Using r2SCAN+rVV10+SOC in the unnamed code, band gap and volume per atom were calculated for 7 crystals that contain molybdenum, and the table gives the results.

| crystal | structure | band gap (eV) | volume per atom (Å³) |
|---|---|---|---|
| MoSe2 | P6_3/mmc | 1.0 | 20.649 |
| Mo6BC3 | Amm2 | 0.0 | 11.041 |
| WMoN2 | P3m1 | 0.0 | 11.613 |
| TaMoN | P4/nmm | 0.0 | 12.566 |
| MoSiC2 | P6_3mc | 0.0 | 11.568 |
| MoTe2 | P6_3/mmc | 0.9 | 25.681 |
| MoS2 | P6_3/mmc | 1.0 | 18.073 |

The volume per atom is largest for MoTe2 (25.681 Å³) and smallest for Mo6BC3 (11.041 Å³). In most cases, the band gap is larger where the volume per atom is larger. Compare MoTe2 with MoS2: MoTe2 has the larger volume per atom, 25.681 Å³ against 18.073 Å³, and still its band gap (0.9 eV) is smaller than that of MoS2 (1.0 eV). Replacing one element by the next heavier member of its group, as in MoS2 18.073 Å³, MoSe2 20.649 Å³, MoTe2 25.681 Å³, raises the volume per atom at every step.